The effective electron mass, effective hole mass and band gap shown here for 8 crystals that contain aluminium were not measured but calculated, with WC as implemented in GPAW. Structural relaxation had been carried out separately, with PBE, prior to these calculations. The mean atomic mass given in the table was not a result of the calculations but followed directly from the chemical formula.

| crystal | mean atomic mass (u) | electron mass (mₑ) | hole mass (mₑ) | band gap (eV) |
|---|---|---|---|---|
| Li2AlAgN2 (Pmn2_1) | 29.46 | 0.305 | 1.7 | 0.3 |
| Al3GaB2AsP5 (Cm) | 33.51 | 0.312 | 0.3 | 0.7 |
| AlGaInP3 (P3m1) | 50.74 | 0.106 | 0.2 | 0.9 |
| AlAgTe2 (I-42d) | 97.51 | 0.094 | 0.2 | 0.9 |
| Al5GaIn6As2P10 (P1) | 56.38 | 0.099 | 0.2 | 1.0 |
| Al2GaInS6 (R3) | 43.09 | 0.135 | 0.6 | 1.3 |
| HfAl2GeO6 (P4/mmm) | 40.11 | 0.419 | 2.2 | 2.0 |
| ScAlO3 (Cc) | 23.99 | 0.625 | 2.7 | 4.3 |

- On the whole, the mean atomic mass decreased as the effective electron mass increased, so that crystals with a larger effective electron mass mostly had a lower mean atomic mass.
- This did not hold for HfAl2GeO6 and Li2AlAgN2. The effective electron mass of HfAl2GeO6, 0.419 mₑ, exceeded that of Li2AlAgN2, 0.305 mₑ, but the mean atomic mass of HfAl2GeO6 was higher, at 40.11 u against 29.46 u.
- The effective electron mass was largest for ScAlO3, at 0.625 mₑ, and smallest for AlAgTe2, at 0.094 mₑ.
- Among the crystals in the table, 3 contain indium. Their mean effective electron mass was 0.113 mₑ, while that of the others was 0.351 mₑ.